**Crystals of space group P4/mmm compared by Debye temperature, mean nearest-neighbour distance and elastic constant C11**

We ran MACE-MPA-0 calculations in MACE 0.3.16 for 15 crystals of space group P4/mmm, and the table gives their Debye temperature, mean nearest-neighbour distance and elastic constant C11.

| crystal | elastic Debye temperature (K) | mean nearest-neighbour distance (Å) | C11 (GPa) |
|---|---|---|---|
| HfNbN2 | 436.38 | 2.2452 | 416.91 |
| V13Ni3 | 414.43 | 2.5546 | 261.75 |
| Ba2ZrRuO6 | 472.77 | 2.2231 | 262.73 |
| AuPd2Sn | 204.31 | 2.8488 | 164.54 |
| CoPdSn4 | 221.60 | 2.7343 | 114.08 |
| Al2Co9Ge | 388.76 | 2.5123 | 194.55 |
| NbAlCo2 | 480.28 | 2.5270 | 299.12 |
| Sc2CoSn | 313.69 | 2.8103 | 154.38 |
| TiAlPt2 | 330.12 | 2.6665 | 248.63 |
| VWGe4 | 439.80 | 2.6756 | 250.90 |
| TaAl5Rh4 | 460.27 | 2.6138 | 327.59 |
| Mg5HgO6 | 533.93 | 2.1006 | 272.27 |
| GaAuTeSe | 205.26 | 2.8468 | 100.89 |
| V13Cu3 | 395.17 | 2.5534 | 215.25 |
| HfNbV2N4 | 528.72 | 2.1150 | 416.60 |

The highest elastic constant C11 in the table belongs to HfNbN2, at 416.91 GPa. At the other end is GaAuTeSe, with 100.89 GPa. Crystals with a higher Debye temperature mostly have a higher elastic constant C11 as well. The tendency does not hold for Mg5HgO6 and HfNbN2. The Debye temperature of Mg5HgO6 is higher, at 533.93 K against 436.38 K, but its elastic constant C11 is lower: 272.27 GPa against 416.91 GPa. Likewise, CoPdSn4 has a higher Debye temperature than AuPd2Sn (221.60 K and 204.31 K), but the elastic constant C11 of CoPdSn4 is lower, at 114.08 GPa for CoPdSn4 against 164.54 GPa for AuPd2Sn. Mg5HgO6 and HfNbV2N4 have nearly the same Debye temperature (533.93 K and 528.72 K) but clearly different elastic constants C11: 272.27 GPa and 416.60 GPa.